Young's modulus and melting point of crystals of space group I-42d

For 9 crystals of space group I-42d, we calculated the Young's modulus and melting point with PBEsol, using VASP. The results are collected in the following table. A machine-learned potential gave a first melting point, which was then corrected to PBEsol.

```
crystal	Young's modulus (GPa)	melting point (K)
ZnSiP2	139	1347.2
GaCuS2	100	1323.5
AlCuS2	95	1302.0
CuInS2	71	1132.4
GaCuSe2	81	1093.2
ZnGeP2	128	1032.2
GaCuTe2	69	857.2
ZnSnAs2	82	758.1
CdSnAs2	62	611.9
```

On the whole, a higher melting point tends to come with a higher Young's modulus. AlCuS2 and ZnGeP2 go against this tendency. With a melting point of 1302.0 K, AlCuS2 is above ZnGeP2 (1032.2 K), while the Young's modulus of AlCuS2, 95 GPa, is lower than that of ZnGeP2, 128 GPa. The series GaCuS2 100 GPa, GaCuSe2 81 GPa, GaCuTe2 69 GPa shows a steady drop in the Young's modulus as the element moves down the group. Among the entries, 3 crystals contain zinc. Their Young's modulus averages 116 GPa, and that of the other crystals 80 GPa.